**Comparing crystals of three elements by elastic constant C33, Debye temperature and Young's modulus**

In this example, MACE and MACE-MPA-0 were used to calculate the elastic constant C33, Debye temperature and Young's modulus for 15 crystals of three elements, and the results are collected in the table below.

```
crystal	structure	C33 (GPa)	elastic Debye temperature (K)	Young's modulus (GPa)
ThPbBr6	P-31c	25.8	118	18.2
Cd3Te2S	I-4m2	50.0	166	35.5
Al2CuPt2	P3m1	261.1	268	116.3
ZrSn3S8	R-3m	76.4	270	56.0
Li4HgP2	R-3m	80.2	284	48.0
Hf2InN	P6_3/mmc	283.8	332	202.1
Zn3CdO4	P-4m2	139.5	335	88.7
TiNi2W	P4/mmm	272.3	359	189.0
HfSnO3	R3m	165.1	359	142.0
Zr2CN4	P-3m1	187.1	416	106.6
AlCo2Cu	P-6m2	288.4	431	166.9
ZrSiSe	P4/nmm	106.5	458	189.1
TiAl2Ag	P4/mmm	171.9	470	175.4
GaInO3	R-3	269.1	483	188.7
MgGeN2	I-42d	172.5	620	201.0
```

- Looking down the column, Hf2InN has the highest Young's modulus in the table (202.1 GPa), while ThPbBr6 has the lowest (18.2 GPa).
- Next, compare Young's modulus and Debye temperature. In this table, a higher Young's modulus usually goes along with a higher Debye temperature.
- Exceptions do occur, such as Hf2InN compared with AlCo2Cu. With 202.1 GPa against 166.9 GPa, Hf2InN has the higher Young's modulus, but its Debye temperature (332 K) is lower than that of AlCo2Cu (431 K).